This table contains calculated values of the shear modulus, density and lattice parameter a for 9 crystals of space group Fd-3m. The calculations were made with PET-MAD-S 1.6+D3(BJ) in UPET 0.3.1.

| crystal | shear modulus (GPa) | density (g/cm³) | a (Å) |
|---|---|---|---|
| VAgO3 | 35.9 | 5.803 | 9.8194 |
| Ge3N4 | 173.4 | 6.647 | 8.1803 |
| AgPO3 | 100.7 | 6.464 | 9.1576 |
| AgNbO3 | 47.9 | 5.897 | 10.3873 |
| Zr3N4 | 97.0 | 5.820 | 9.0961 |
| TaAgO3 | 62.6 | 7.999 | 10.3811 |
| Sn3N4 | 103.8 | 7.488 | 9.0089 |
| Si3N4 | 262.6 | 4.081 | 7.7004 |
| AgSbO3 | 70.0 | 6.805 | 10.2721 |

A shear modulus of 262.6 GPa is calculated for Si3N4, the highest value in the table. The lowest, 35.9 GPa, belongs to VAgO3. Where the shear modulus is higher, the lattice parameter a is usually smaller. This does not hold for TaAgO3 and VAgO3. The shear modulus of TaAgO3 is higher, 62.6 GPa against 35.9 GPa, while its lattice parameter a is larger, 10.3811 Å against 9.8194 Å.